# Calculated maximum shift of a host atom, gap between filled and empty levels and outward shift of the neighbours for point defects in crystals that contain aluminium

The table below lists the maximum shift of a host atom, gap between filled and empty levels and outward shift of the neighbours of 8 point defects in crystals that contain aluminium, all calculated with r2SCAN in VASP.

```
crystal,crystal structure,defect,max. shift of a host atom (Å),gap between filled and empty levels (eV),mean outward shift of neighbours (Å)
Al2Ga4As3P3,P3m1,"P-on-Al antisite (next to 4 P), cell of 36 atoms",0.1,0.294,0.031
Al3In3Sb4P2,P3m1,"P vacancy (site 2 of 2), cell of 35 atoms",0.6,0.000,-0.291
AlIn2As2P,Imm2,"P vacancy, cell of 29 atoms",0.5,0.000,-0.035
Al6GaSb2As5,R3m,"As-on-Sb antisite (site 2 of 2), cell of 42 atoms",0.2,0.598,-0.149
ScAl2InO6,R3,"In-on-Al antisite (site 1 of 2), cell of 40 atoms",0.2,4.104,0.176
ZnAlGaO4,Imma,"Al vacancy, cell of 27 atoms",0.3,0.000,0.221
Al3GaSb2As2,Pm,"As-on-Sb antisite (site 2 of 2), cell of 32 atoms",0.2,0.689,-0.144
AlGaPN,P3m1,"N vacancy, cell of 35 atoms",0.4,0.000,0.032
```

Averaged over the 4 entries that contain phosphorus, the gap between filled and empty levels is 0.073 eV, while the remaining crystals average 1.348 eV. There is a general tendency for the gap between filled and empty levels to be smaller where the maximum shift of a host atom is larger, with some exceptions. One pair that goes against the trend is the In-on-Al antisite in ScAl2InO6 and the P-on-Al antisite in Al2Ga4As3P3. The maximum shift of a host atom is 0.2 Å for the In-on-Al antisite in ScAl2InO6 and 0.1 Å for the P-on-Al antisite in Al2Ga4As3P3, while the gap between filled and empty levels is 4.104 eV and 0.294 eV, so the gap between filled and empty levels of the In-on-Al antisite in ScAl2InO6 is larger despite its larger maximum shift of a host atom.